**Calculated formation energy, shear modulus and transverse speed of sound for crystals of space group Pmc2_1 that contain silicon**

This table collects calculated formation energy, shear modulus and transverse speed of sound for 13 crystals of space group Pmc2_1 that contain silicon. The calculations used PET-OMAD-S and were carried out in UPET 0.3.1.

| crystal | formation energy (eV/atom) | shear modulus (GPa) | transverse speed of sound (km/s) |
|---|---|---|---|
| TiPdSi2 | −0.5584 | 46 | 2.8 |
| Pd2SiGe | −0.5584 | 53 | 2.5 |
| PdPtSiGe | −0.5932 | 53 | 2.2 |
| ZrPtSi2 | −0.6805 | 59 | 2.6 |
| PdPtSi2 | −0.6816 | 60 | 2.4 |
| Pt4Si3Ge | −0.6757 | 60 | 2.2 |
| SiGeSn2N4 | −0.3133 | 80 | 3.6 |
| Nb2SiC | −0.2598 | 84 | 3.5 |
| NbPt2Si3 | −0.7289 | 88 | 2.9 |
| Zr2WMoSi4Ge4 | −0.3452 | 90 | 3.4 |
| VPt2Si3 | −0.6826 | 92 | 3.0 |
| Hf2SiC | −0.4818 | 103 | 2.9 |
| Zr2SiC | −0.5821 | 107 | 4.1 |

The largest and smallest values of shear modulus are found for Zr2SiC (107 GPa) and TiPdSi2 (46 GPa) respectively. In general, a higher shear modulus goes with a higher transverse speed of sound in this table.

One exception is Pt4Si3Ge compared with TiPdSi2. Its shear modulus of 60 GPa exceeds the 46 GPa of TiPdSi2, while its transverse speed of sound of 2.2 km/s is lower than the 2.8 km/s of TiPdSi2. The 4 crystals that contain palladium have a mean shear modulus of 53 GPa, against 85 GPa for the others. The calculations say nothing about whether all of these crystals can be made, and some of them exist only on paper.